The mean nearest-neighbour distance and formation energy of crystals that contain zinc

The table below lists the mean nearest-neighbour distance and formation energy of 14 crystals that contain zinc, all calculated with vdW-DF-cx in SIESTA.

<table>
<tr><th>crystal</th><th>structure</th><th>mean nearest-neighbour distance (Å)</th><th>formation energy (eV/atom)</th></tr>
<tr><td>ZnSiO3</td><td>Amm2</td><td>1.719</td><td>−2.267</td></tr>
<tr><td>ZnAlGaO4</td><td>Imma</td><td>1.951</td><td>−2.352</td></tr>
<tr><td>Zn5Cd2O7</td><td>R3m</td><td>1.993</td><td>−1.516</td></tr>
<tr><td>MgZn2Sn3O6</td><td>P3m1</td><td>2.097</td><td>−1.472</td></tr>
<tr><td>Zn2Sn3O5</td><td>R-3m</td><td>2.327</td><td>−1.122</td></tr>
<tr><td>ZnAu2SnS4</td><td>I-4</td><td>2.393</td><td>−0.314</td></tr>
<tr><td>Cu2ZnSnSe4</td><td>I-42m</td><td>2.458</td><td>−0.288</td></tr>
<tr><td>MnZn</td><td>CsCl type</td><td>2.571</td><td>0.051</td></tr>
<tr><td>ZnCu</td><td>R-3m</td><td>2.585</td><td>−0.065</td></tr>
<tr><td>ZnAu</td><td>CsCl type</td><td>2.699</td><td>−0.241</td></tr>
<tr><td>HgZnTe2</td><td>P3m1</td><td>2.748</td><td>−0.177</td></tr>
<tr><td>ZnAu</td><td>R-3m</td><td>2.756</td><td>−0.127</td></tr>
<tr><td>ZnAg</td><td>R-3m</td><td>2.771</td><td>−0.026</td></tr>
<tr><td>Ta3Zn</td><td>Pmm2</td><td>2.773</td><td>0.148</td></tr>
</table>

On the whole, a larger mean nearest-neighbour distance goes with a higher formation energy in this table. Against this trend, HgZnTe2 has a larger mean nearest-neighbour distance than MnZn (2.748 Å and 2.571 Å), but a formation energy that is lower, −0.177 eV/atom as opposed to 0.051 eV/atom. The formation energy spans from −2.352 eV/atom for ZnAlGaO4 up to 0.148 eV/atom for Ta3Zn.